# Band gap on the k-point mesh and maximum atomic spin moment of crystals that contain bismuth

This table covers 15 crystals that contain bismuth. The columns give band gap on the k-point mesh and maximum atomic spin moment, calculated with r2SCAN using VASP. All structures come from an earlier relaxation with PBE+U. Gaps under 0.1 eV are given as zero. The mean atomic mass column is derived from the formula alone.

```
crystal             mean atomic mass (u)  gap on the k-point mesh (eV)  max. spin moment of an atom (μB)
Cr3BiF12 (Im-3m)                      37                          1.83                               2.9
NbMnBi3O9 (P2_1)                      66                          1.23                               2.8
Li4NiBiO6 (C2/c)                      33                          0.77                               0.9
Co7BiO12 (Im-3)                       41                          0.56                               1.9
ScVBi2O6 (C2/c)                       61                          0.56                               1.8
Ba5V2BiO10 (Cm)                       64                          0.41                               1.7
LiV2Bi3O8 (Cm)                        62                          0.32                               2.5
VWBiO6 (C2/m)                         60                          0.32                               1.9
Ca5V2BiO10 (P1)                       37                          0.19                               1.6
V3Tl2BiO8 (C2/m)                      64                          0.13                               1.8
Na4Co3BiO8 (R-3m)                     38                          0.12                               2.8
MgCrBi2O6 (R3)                        59                          0.00                               2.5
VNiBi2O6 (R3)                         62                          0.00                               1.6
Cr6BiSbO12 (F-43m)                    42                          0.00                               3.2
Ni5BiO8 (R-3m)                        45                          0.00                               1.7
```

- The maximum atomic spin moment ranges from 0.9 μB for Li4NiBiO6 to 3.2 μB for Cr6BiSbO12.
- Between the band gap on the k-point mesh and the maximum atomic spin moment, this table shows no clear connection.
- Averaged over the 3 crystals that contain chromium, the maximum atomic spin moment is 2.9 μB. The remaining crystals give 1.9 μB.